**Values of density of states near the Fermi level and Fermi velocity calculated for crystals that contain yttrium**

Calculations with PBEsol, carried out in VASP 6.6.1, provided the density of states near the Fermi level and Fermi velocity of the 7 crystals that contain yttrium given in the table. The geometries were not relaxed in these calculations but had been optimized earlier with PBE. Mean atomic masses were obtained from the chemical formulas rather than from the calculations.

| crystal | structure | mean atomic mass (u) | DOS within 0.2 eV of the Fermi level (states/eV per atom) | mean Fermi velocity (×10⁵ m/s) |
|---|---|---|---|---|
| Y2ClF | R3m | 58 | 1.7 | 1.3 |
| CeY | R-3m | 115 | 3.1 | 1.6 |
| YSc | R-3m | 67 | 1.7 | 2.7 |
| LaY | R-3m | 114 | 1.3 | 3.3 |
| YGe | Cmcm | 81 | 0.5 | 4.5 |
| YCu | CsCl type | 76 | 0.6 | 5.8 |
| YGa2 | P6/mmm | 76 | 0.4 | 6.3 |

The densities of states near the Fermi level and Fermi velocities in the table are broadly anticorrelated: crystals with a higher density of states near the Fermi level mostly show a lower Fermi velocity. Counter to this tendency, the Fermi velocity of CeY (1.6 ×10⁵ m/s) is higher than that of Y2ClF (1.3 ×10⁵ m/s), even though the density of states near the Fermi level of CeY is higher (3.1 states/eV per atom vs 1.7 states/eV per atom). The Fermi velocity is highest for YGa2 (6.3 ×10⁵ m/s) and lowest for Y2ClF (1.3 ×10⁵ m/s).